The lattice parameter a and density of 9 crystals of space group Pa-3 that contain selenium were obtained from MACE-MPA-0 calculations performed with MACE 0.3.16 and are collected in the table. The mean atomic mass is not a result of the calculations but follows directly from the chemical formula.

| crystal | mean atomic mass (u) | a (Å) | density (g/cm³) |
|---|---|---|---|
| SnSe2O6 | 41 | 8.39 | 4.19 |
| FeSe2 | 71 | 5.76 | 7.43 |
| MoSe2 | 85 | 6.17 | 7.17 |
| RuSe2 | 86 | 6.02 | 7.89 |
| PdSe2 | 88 | 6.26 | 7.17 |
| OsSe2 | 116 | 5.99 | 10.77 |
| IrSe2 | 117 | 6.07 | 10.39 |
| PtSe2 | 118 | 6.21 | 9.78 |
| HgSe2 | 120 | 6.86 | 7.36 |

Among the crystals listed, the density is highest for OsSe2, at 10.77 g/cm³, and lowest for SnSe2O6, at 4.19 g/cm³. Where the density is higher, the lattice parameter a is mostly smaller. IrSe2 goes against this: its density is higher than that of FeSe2 (10.39 g/cm³ against 7.43 g/cm³), yet its lattice parameter a is larger (6.07 Å against 5.76 Å).